On the maximum atomic spin moment and work function of films that contain cobalt

We calculated the maximum atomic spin moment and work function of 17 films that contain cobalt with PBE, using VASP, and the results are given below.

| crystal | crystal structure | film | max. spin moment of an atom (μB) | work function (eV) |
|---|---|---|---|---|
| ScTaFeCo(110) | P4mm | 8.7 Å | 0.44 | 4.10 |
| AlCo2Cu2(001) | I4/mmm | 7.3 Å | 0.77 | 4.44 |
| Al3In2Co5Cu5(100) | – | 7 Å, In at the surface | 1.35 | 4.26 |
| CoAg(11-20) | R-3m | 8.1 Å | 1.86 | 4.16 |
| Co6Pd(100) | C2/m | 8.4 Å | 1.89 | 4.64 |
| CoCuAg(010) | P2_1/m | 4.0 Å | 1.91 | 4.31 |
| Co2Ni3Cu2(11-20) | R3m | 3.7 Å | 1.95 | 4.44 |
| CoNi3PtRu(100) | – | 13 Å, Ru at the surface | 1.96 | 5.03 |
| FeCoB2(100) | Pmn2_1 | 7.5 Å | 2.05 | 5.00 |
| CoCu2O3(100) | Pmmn | 7.6 Å | 2.38 | 5.23 |
| MgCoCu4O6(100) | – | 8 Å, Mg at the surface | 2.39 | 4.77 |
| AlFeCo2(110) | – | 8 Å, Al at the surface | 2.71 | 4.69 |
| FeCo(010) | Cmmm | 10.1 Å | 2.84 | 4.87 |
| AlFe2Co3(110) | P4/mmm | 8.1 Å | 2.86 | 4.75 |
| MnFe2Co2(001) | C2/m | 13.6 Å | 2.88 | 4.26 |
| Mn2Fe3Co5(010) | – | 10 Å, Mn at the surface | 3.34 | 4.66 |
| Mn3Co2O5(001) | – | 11 Å, Co at the surface | 4.11 | 3.90 |

We saw no clear link between the work function and the maximum atomic spin moment of these crystals. Across the table, the 3 crystals that contain manganese had a mean work function of 4.27 eV, and the others one of 4.62 eV. For work function, the extremes were CoCu2O3(100) at 5.23 eV and Mn3Co2O5(001) at 3.90 eV.